Crystals of the NiAs type compared by volume per atom, shear modulus and lattice parameter c

The rows hold 6 crystals of the NiAs type. Their volume per atom, shear modulus and lattice parameter c are calculated values, obtained with PBE in SIESTA 5.4.2.

| crystal | volume per atom (Å³) | shear modulus (GPa) | c (Å) |
|---|---|---|---|
| ZrN | 12.20 | 143.8 | 5.515 |
| TiN | 9.67 | 144.7 | 5.141 |
| NbP | 16.04 | 107.9 | 6.723 |
| TiSi | 17.08 | 39.5 | 6.595 |
| NiS | 13.46 | 23.0 | 5.238 |
| HfN | 11.83 | 150.5 | 5.466 |

Sort the rows by shear modulus, and the volume per atom mostly falls. One exception is NbP. Its shear modulus is higher than that of NiS, 107.9 GPa against 23.0 GPa. Yet its volume per atom is larger, 16.04 Å³ against 13.46 Å³. For TiN 9.67 Å³, ZrN 12.20 Å³, HfN 11.83 Å³, the volume per atom shows no steady trend down the group. The 3 crystals that contain nitrogen have a mean volume per atom of 11.23 Å³. The others average 15.53 Å³. The largest volume per atom belongs to TiSi (17.08 Å³), and the smallest volume per atom to TiN (9.67 Å³).